## Table of transverse speed of sound, elastic constant C33 and estimated Vickers hardness for crystals that contain phosphorus

Listed below are the transverse speed of sound, elastic constant C33 and estimated Vickers hardness of 11 crystals that contain phosphorus. All values were calculated with PBE in VASP.

```
crystal,transverse speed of sound (km/s),C33 (GPa),estimated Vickers hardness (GPa)
In4As3P (I-42m),2.27,74.38,4
AlIn2As2P (I-4m2),2.63,85.87,5
Ga4SbAs2P (P-42m),2.77,94.05,6
Al6Sb2As3P (P3m1),3.10,131.38,5
Al2SbP (P3m1),3.19,132.20,5
Ga7As2P5 (R3m),3.32,153.47,7
Al2Ga3InP3N3 (P31m),3.54,217.54,8
Al3As2P (I-4m2),3.63,110.14,6
Al3PN2 (P3m1),4.60,305.03,9
AlB2AsP2 (P3m1),5.06,288.36,13
B4SbAsP2 (R3m),5.19,334.13,18
```

B4SbAsP2 has the highest transverse speed of sound in the table (5.19 km/s), and In4As3P has the lowest transverse speed of sound (2.27 km/s). A higher transverse speed of sound mostly goes with a higher estimated Vickers hardness. One exception is Al2SbP, whose transverse speed of sound (3.19 km/s) is higher than that of Ga4SbAs2P (2.77 km/s) while its estimated Vickers hardness (5 GPa) is lower than that of Ga4SbAs2P (6 GPa). Crystals that contain indium (3 in the table) average 2.81 km/s in transverse speed of sound, the others 3.86 km/s.